### Crystals of space group R-3m that contain hydrogen: formation energy, density and mean nearest-neighbour distance

The values in the following table, the formation energy, density and mean nearest-neighbour distance of 12 crystals of space group R-3m that contain hydrogen, were obtained from PET-OMat-S calculations in UPET.

| crystal | formation energy (eV/atom) | density (g/cm³) | mean nearest-neighbour distance (Å) |
|---|---|---|---|
| SrHfH6 | -0.2537 | 6.66 | 2.0080 |
| Zr2HC | -0.7215 | 6.30 | 2.3201 |
| Al3GaH12 | 0.0371 | 1.42 | 1.7314 |
| LaCeH4 | -0.5931 | 5.46 | 2.3841 |
| LaGdH6 | -0.5856 | 6.30 | 2.2951 |
| CaHfH6 | -0.3072 | 6.05 | 1.9925 |
| LaNdH6 | -0.5791 | 5.78 | 2.3557 |
| TiNbH4 | -0.3824 | 5.26 | 1.9284 |
| AlGa3H12 | 0.1650 | 2.07 | 1.7479 |
| Hf2HC | -0.6778 | 12.53 | 2.2845 |
| BaHfH6 | -0.1727 | 7.14 | 2.0214 |
| ZrNbH4 | -0.4134 | 6.06 | 1.9964 |

On the whole, the formation energy is lower where the mean nearest-neighbour distance is larger, although the rule is not strict. LaNdH6 and Hf2HC provide a counterexample. The mean nearest-neighbour distance of LaNdH6 is larger (2.3557 Å against 2.2845 Å), but the formation energy of LaNdH6 is higher (-0.5791 eV/atom against -0.6778 eV/atom). The comparison of BaHfH6 and TiNbH4 gives one more exception, because BaHfH6 has the larger mean nearest-neighbour distance (2.0214 Å against 1.9284 Å) and still a formation energy that is higher, namely -0.1727 eV/atom for BaHfH6 compared with -0.3824 eV/atom for TiNbH4.